# A table of formation energy, density and volume per atom for crystals of space group Cm

We report the formation energy, density and volume per atom of 11 crystals of space group Cm, calculated at the r2SCAN+rVV10 level with VASP. No calculation enters the mean atomic mass, which is fixed by the formula.

```
crystal       formation energy (eV/atom)  density (g/cm³)  mean atomic mass (u)  volume per atom (Å³)
NbWTe4                            −0.299            8.275                   131                  26.3
In6Sn3Te11Se                      −0.364            6.419                   120                  31.1
Bi3SbTeSe3S2                      −0.392            6.827                   118                  28.6
InGeSbTe4                         −0.190            6.311                   117                  30.8
NbWSe4                            −0.791            7.694                    99                  21.3
Ge5Sn3Se8                         −0.304            5.610                    84                  25.0
NbMoSe4                           −0.861            6.578                    84                  21.2
Sn2SeS3                           −0.555            4.778                    69                  23.9
NbWS4                             −1.123            6.002                    67                  18.7
AlBPN                             −0.480            2.711                    21                  12.7
Al3B4N7                           −1.097            2.466                    16                  10.7
```

Where the mean atomic mass is higher, the volume per atom is usually larger too. For NbWTe4 and InGeSbTe4, the trend is reversed: 131 u against 117 u in mean atomic mass, but 26.3 Å³ against 30.8 Å³ in volume per atom, so the volume per atom of NbWTe4 is smaller. We find the smallest volume per atom for Al3B4N7, 10.7 Å³, and the largest for In6Sn3Te11Se, 31.1 Å³.